In this table you will find 10 crystals that contain barium. I computed their density and volume per atom with LDA, running VASP. Unlike the other values, the mean atomic mass follows from the chemical formula and not from the calculations.

```
crystal    structure  density (g/cm³)  mean atomic mass (u)  volume per atom (Å³)
BaSr3          Fm-3m            3.345                 100.0                  49.7
BaSr       CsCl type            3.598                 112.5                  51.9
BaTe     zinc blende            3.927                 132.5                  56.0
BaH2            Pnma            4.464                  46.4                  17.3
BaSi            Cmcm            4.656                  82.7                  29.5
Ba3AsN         Pm-3m            5.472                 100.2                  30.4
Ba3Lu     Cu3Au type            5.585                 146.7                  43.6
BaF3          I4/mmm            5.754                  48.6                  14.0
BaZnAsF       P4/nmm            6.090                  74.2                  20.2
BaTiO3            Cm            6.236                  46.6                  12.4
```

The volume per atom ranges from 12.4 Å³ for BaTiO3 up to 56.0 Å³ for BaTe. On the whole, crystals with a larger volume per atom also have a higher mean atomic mass, though the rule is not strict. Not every pair fits. For BaSr and Ba3Lu the volume per atom is 51.9 Å³ and 43.6 Å³, the mean atomic mass 112.5 u and 146.7 u, so BaSr has the lower mean atomic mass in spite of its larger volume per atom.